# Density, band gap and volume per atom across crystals that contain lanthanum

For 15 crystals that contain lanthanum, the table gives the density, band gap and volume per atom as r2SCAN+D3(BJ)-ATM calculations in the unnamed code yield them.

| crystal | structure | density (g/cm³) | band gap (eV) | volume per atom (Å³) |
|---|---|---|---|---|
| LaScAl2O6 | P4/mmm | 5.50 | 2.4 | 10.07 |
| LaS | rock salt | 5.62 | 0.0 | 25.24 |
| La4Se3N2 | Pnnm | 5.87 | 1.3 | 25.77 |
| KLaZrSnO6 | I4/mmm | 5.89 | 4.4 | 13.65 |
| LaTaSi2O8 | I-4m2 | 5.94 | 3.4 | 11.74 |
| LaYAl2O6 | P4/mmm | 6.06 | 3.7 | 10.36 |
| La4Se3S | Pm-3m | 6.24 | 0.0 | 27.42 |
| LaTaSiGeO8 | I-4m2 | 6.26 | 3.6 | 12.13 |
| La3Te2S | I4/mmm | 6.27 | 0.0 | 31.07 |
| Ba2LaRuO6 | P-1 | 6.51 | 1.0 | 15.59 |
| LaAlO3 | R-3c | 6.56 | 4.4 | 10.83 |
| LaSc2BiO6 | R3 | 6.61 | 3.4 | 13.42 |
| LaLuAl2O6 | R32 | 7.42 | 5.4 | 10.38 |
| LaBiO4 | C2/c | 7.73 | 1.5 | 14.75 |
| LaDyRu6B3C | P-6m2 | 10.10 | 0.0 | 13.04 |

The band gap varies from crystal to crystal without any evident link to the density. For La4Se3N2 the density is 5.87 g/cm³ and for KLaZrSnO6 it is 5.89 g/cm³, almost the same, but the band gap reaches 1.3 eV and 4.4 eV respectively. At the top of the range in density stands LaDyRu6B3C with 10.10 g/cm³. At the bottom stands LaScAl2O6 with 5.50 g/cm³.

Some of these crystals exist only on paper, and calculations of this kind do not show whether all of them can be made.